This table covers 8 crystals of space group P4/mmm. It shows longitudinal speed of sound, elastic constant C44 and Fermi velocity. These were computed with PBE, using VASP 6.6.1.

| crystal | longitudinal speed of sound (km/s) | C44 (GPa) | mean Fermi velocity (×10⁵ m/s) |
|---|---|---|---|
| AlCo2Ir | 5.294 | 175.5 | 2.82 |
| HfAl | 4.632 | 96.7 | 5.14 |
| HfGeN2 | 5.554 | 54.4 | 7.00 |
| Ga2Co | 4.999 | 48.0 | 5.00 |
| AlGeAsSe | 5.088 | 36.3 | 9.38 |
| La2ZnAu | 3.146 | 24.1 | 3.34 |
| CuSnPF | 4.565 | 20.8 | 11.79 |
| Cd2TeSe | 3.503 | 19.9 | 4.32 |

AlCo2Ir has the highest elastic constant C44, at 175.5 GPa. Cd2TeSe has the lowest, at 19.9 GPa. There is a tendency here. A higher longitudinal speed of sound mostly means a higher elastic constant C44. Compare AlGeAsSe with HfAl. AlGeAsSe has the higher longitudinal speed of sound: 5.088 km/s against 4.632 km/s. Its elastic constant C44 is lower, though: 36.3 GPa against 96.7 GPa. Group the crystals. 3 of them contain aluminium, with a mean elastic constant C44 of 102.8 GPa. The others give a mean of 33.4 GPa.